We calculated the minimum direct gaps of 6 crystals that contain barium. The method was TASK. The calculations ran in GPAW 26.7.0. Before these calculations, all structures were relaxed with PBEsol. Note the difference between the columns. The mean atomic mass follows from the formula, not from the calculations.

| crystal | structure | mean atomic mass (u) | minimum direct gap (eV) |
|---|---|---|---|
| BaSrTi2O6 | P4/mmm | 42 | 2.715 |
| BaTiO3 | P4mm | 47 | 3.030 |
| Ba2TiO4 | I4/mmm | 55 | 2.789 |
| Ba2ZrO4 | I4/mmm | 61 | 4.352 |
| Ba2HfO4 | I4/mmm | 74 | 4.968 |
| BaO | rock salt | 77 | 3.219 |

No crystal in the table has a minimum direct gap above that of Ba2HfO4, which is 4.968 eV. No crystal has one below that of BaSrTi2O6, which is 2.715 eV. Crystals with a larger minimum direct gap mostly have a higher mean atomic mass as well. Not every pair follows the trend. For BaTiO3, the minimum direct gap is 3.030 eV and the mean atomic mass is 47 u. For Ba2TiO4, they are 2.789 eV and 55 u. So BaTiO3 has the larger minimum direct gap but the lower mean atomic mass. The minimum direct gap rises steadily in the series Ba2TiO4 2.789 eV, Ba2ZrO4 4.352 eV, Ba2HfO4 4.968 eV. Here one element is replaced by heavier members of its group. Split the table into two groups. The 3 crystals that contain titanium have a mean minimum direct gap of 2.845 eV. The rest have a mean of 4.180 eV.